The table below lists the densities of states near the Fermi level of 6 crystals of two elements, calculated at the PBE+SOC level with GPAW 26.7.0. Prior to these calculations, all structures were relaxed with r2SCAN. The column of mean atomic masses is derived from the formulas and is not a result of the calculations.

| crystal | mean atomic mass (u) | DOS within 0.2 eV of the Fermi level (states/eV per atom) |
|---|---|---|
| HfB2 (P6/mmm) | 66.7 | 0.094 |
| Cu3Se2 (P-42_1m) | 69.7 | 0.838 |
| ZrCu (CsCl type) | 77.4 | 1.388 |
| Ag3Se2 (P-42_1m) | 96.3 | 0.868 |
| Sn5Te4 (I4/mmm) | 122.7 | 0.424 |
| Au3Se2 (P-42_1m) | 149.8 | 0.667 |

Among the crystals in the table, ZrCu has the highest density of states near the Fermi level (1.388 states/eV per atom), whereas HfB2 has the lowest (0.094 states/eV per atom). In this set of crystals, knowing the density of states near the Fermi level gives little indication of the mean atomic mass. In the series Cu3Se2 0.838 states/eV per atom, Ag3Se2 0.868 states/eV per atom, Au3Se2 0.667 states/eV per atom, in which a single element is replaced by the next one down its group, the density of states near the Fermi level does not change monotonically.